## Films with (110) faces, calculated surface energy, work function and mean nearest-neighbour distance

The table below lists the surface energy, work function and mean nearest-neighbour distance of 9 films with (110) faces, calculated with PBEsol in GPAW.

```
crystal	crystal structure	film	surface energy (J/m²)	work function (eV)	mean nearest-neighbour distance (Å)
Sn(110)	I4_1/amd	16.5 Å	0.7	4.350	2.9905
ScAg(110)	CsCl type	7.2 Å	1.3	3.606	2.8549
AuPd(110)	P4/mmm	10.0 Å	1.6	5.458	2.7959
AuPt(110)	P4/mmm	7.9 Å	1.6	5.628	2.7712
TiSiGe(110)	F222	6.3 Å	1.9	4.668	2.4557
NbAs(110)	I4_1md	3.6 Å	2.0	4.350	2.5413
FePt(110)	P4/mmm	7.6 Å	2.6	5.068	2.6190
NiW(110)	P4/mmm	5.6 Å	3.2	4.473	2.5526
TaC(110)	rock salt	6.3 Å	3.6	4.267	2.1270
```

In most cases, the crystals with the higher surface energy showed the smaller mean nearest-neighbour distance. FePt(110) and TiSiGe(110) went against this trend. FePt(110) had the higher surface energy of the two (2.6 J/m² against 1.9 J/m²), yet its mean nearest-neighbour distance was larger: 2.6190 Å against 2.4557 Å. The mean nearest-neighbour distance ranged from 2.1270 Å for TaC(110) to 2.9905 Å for Sn(110).